Here we collect 9 crystals that contain tin and list their formation energy, maximum zone-centre phonon frequency without LO shift, minimum optical phonon frequency and density. All values were calculated with PET-OMat-S, using UPET.

\begin{tabular}{lrrrrr}
\hline
crystal & structure & formation energy (eV/atom) & max. phonon at Γ, no LO shift (cm⁻¹) & min. optical phonon at Γ (cm⁻¹) & density (g/cm³) \\
\hline
Si3Sn & P-4m2 & 0.13 & 446 & 98 & 3.54 \\
ZrSnSe4 & P-4m2 & -0.65 & 218 & 46 & 5.64 \\
Ag2SnTe3 & Cmc2\_1 & -0.15 & 176 & 19 & 5.75 \\
In2Sn & antifluorite & 0.01 & 111 & 81 & 6.00 \\
Mo3Ge5Sn2 & I-4m2 & 0.53 & 370 & -113 & 6.07 \\
InNiCuSn & F-43m & 0.32 & 147 & -42 & 8.23 \\
MnNi2Sn & Heusler & -0.20 & 214 & 135 & 8.76 \\
CoCu2Sn & P4mm & 0.14 & 207 & 100 & 9.01 \\
Ni7Sn4 & P-6m2 & -0.18 & 263 & 50 & 9.04 \\
\hline
\end{tabular}

- If we sort the table by density, Ni7Sn4 comes out on top with 9.04 g/cm³ and Si3Sn at the bottom with 3.54 g/cm³.
- Knowing the minimum optical phonon frequency of a crystal here tells you little about its density.
- The 3 crystals that contain nickel have a mean density of 8.68 g/cm³. For the others the mean is 6.00 g/cm³.

Whenever the phonon table shows a negative frequency, keep in mind that it is really an imaginary one. Its presence means that this form of the structure is not stable.